For 9 crystals that contain iron I have put together the volume per atom, formation energy and maximum atomic spin moment below. None of these numbers are measured. They come from PBE+U calculations run in VASP. I should add that the mean atomic mass was not calculated in the runs. You get it from the formula alone.

```
crystal      structure  volume per atom (Å³)  formation energy (eV/atom)  max. spin moment of an atom (μB)  mean atomic mass (u)
KFe3F10           Pma2                  13.2                       −2.70                              4.43                    28
CrFeP2O8        P2_1/m                  11.6                       −2.45                              4.34                    25
V4Mn2Fe3O18        P-1                  11.7                       −2.00                              4.29                    28
VFe2Ag3O6         C2/m                  12.9                       −1.41                              4.28                    49
Fe5IrO8             C2                  11.5                       −1.52                              4.27                    43
Fe4Sn2O9F2        C2/m                  13.6                       −1.89                              4.25                    38
CaFe2Ge2O8         P-3                  15.1                       −2.17                              4.24                    33
RbTaFe2O6         Imm2                  15.0                       −2.26                              4.21                    47
BaCdFe4O8         Imm2                  14.5                       −1.85                              4.12                    43
```

KFe3F10 has the largest maximum atomic spin moment in the table, at 4.43 μB. The smallest maximum atomic spin moment belongs to BaCdFe4O8, at 4.12 μB. There is a tendency for a larger maximum atomic spin moment to go with a smaller volume per atom. It is a tendency, not a strict rule. An example that does not fit is KFe3F10, whose maximum atomic spin moment of 4.43 μB is larger than the 4.27 μB of Fe5IrO8, while its volume per atom, at 13.2 Å³, is larger than the 11.5 Å³ of Fe5IrO8.